### Results table: distance to the site's neighbours, density of states near the Fermi level and change in volume per atom of point defects in crystals that contain silicon

The table below lists the distance to the site's neighbours, density of states near the Fermi level and change in volume per atom of 14 point defects in crystals that contain silicon, calculated with PBEsol in VASP.

```
crystal    crystal structure                                             defect  mean distance to neighbours (Å)  DOS within 0.4 eV of the Fermi level (states/eV per atom)  change in volume (%)
V2SiC                   R-3m                                            14.3% N                           1.9727                                                       0.90                 −0.08
Cr3Si                  Pm-3n                         Co-doped, cell of 32 atoms                           2.5950                                                       0.77                 −0.20
TiSi                    Cmmm  6.25% Ge, +1.2% biaxial strain in the (100) plane                           2.7637                                                       0.60                  0.30
Ni6SiGe               P4/mmm                                           8.33% Al                           2.4653                                                       0.57                  2.25
TiVSi4                P2_1/m                          W-doped, cell of 24 atoms                           2.6488                                                       0.51                  0.96
TaNbSi2                 Pmm2                                             25% Ga                           2.8537                                                       0.42                  1.25
TiMoSi4                 F222                          W-doped, cell of 36 atoms                           2.6490                                                       0.37                  0.03
Nb2Si3C5                 R3m                                           16.7% Ta                           2.0515                                                       0.35                  0.05
Si4C                   I-4m2                                           12.5% Sb                           2.5376                                                       0.22                  6.74
Si5GeSnC5               P3m1                         Sb-doped, cell of 36 atoms                           2.1782                                                       0.19                  2.67
CoNi2Si6              I4/mmm                         Ga-doped, cell of 36 atoms                           2.3736                                                       0.18                  0.28
Si3C                   P-4m2   8.33% P, +1.2% biaxial strain in the (001) plane                           2.2912                                                       0.15                 −1.30
Si2GeC                 P-4m2                                           6.25% Al                           2.0829                                                       0.14                  0.44
WMoSi4                  Cmme                                           4.17% Ge                           2.6378                                                       0.13                  0.46
```

The highest density of states near the Fermi level in the table belongs to V2SiC with 14.3% N (0.90 states/eV per atom), the lowest to WMoSi4 with 4.17% Ge (0.13 states/eV per atom). Across these crystals, distance to the site's neighbours shows no clear dependence on density of states near the Fermi level.